The table below gives the change in volume per atom and substitution energy of 11 point defects in crystals that contain aluminium, all calculated with MACE-MPA-0 in MACE 0.3.16.

```
crystal,crystal structure,defect,change in volume (%),substitution energy (eV)
TaAl3,I4/mmm,"Nb-doped, cell of 36 atoms",0.1,-0.455
Al2PN,P3m1,"Zn-doped, cell of 36 atoms",-0.1,1.243
AlP,zinc blende,"S-doped, cell of 32 atoms",-0.2,-0.289
Sc2AlN3,P-3m1,"Zn-doped, cell of 24 atoms",1.8,3.229
Al3Pt2,P-3m1,"Zn-doped, cell of 45 atoms",0.2,0.855
Ta3AlC2,P6_3/mmc,"Si-doped, cell of 48 atoms",-0.2,0.490
YSc2AlN4,Cm,"O-doped, cell of 32 atoms",-0.5,-3.291
Al2Ni3Cu3,P-4m2,"Au-doped, cell of 32 atoms",2.0,0.563
AlGa2N3,P3m1,"S-doped, +4.5% biaxial strain in the (0001) plane, cell of 24 atoms",2.5,0.910
AlAgHg2S4,I-42m,"Zn-doped, cell of 40 atoms",-0.7,-0.537
Al2O3,R-3c,"Ag-doped, cell of 70 atoms",2.0,8.953
```

There is a general tendency for the substitution energy to be higher where the change in volume per atom is larger. Take Au-doped Al2Ni3Cu3 and Zn-doped Al2PN, which do not fit: the change in volume per atom of Au-doped Al2Ni3Cu3 is larger (2.0 %, against -0.1 % for Zn-doped Al2PN), whilst its substitution energy is lower (0.563 eV, against 1.243 eV). Likewise, Nb-doped TaAl3 has a change in volume per atom of 0.1 % and Si-doped Ta3AlC2 one of -0.2 %, so the change in volume per atom of Nb-doped TaAl3 is larger. Even so, the substitution energy of Nb-doped TaAl3 (-0.455 eV) is lower than that of Si-doped Ta3AlC2 (0.490 eV). The change in volume per atom is largest for S-doped AlGa2N3, at 2.5 %, and smallest for Zn-doped AlAgHg2S4, at -0.7 %.

All defects here are neutral, with energies given for exchange of atoms with the pure elements.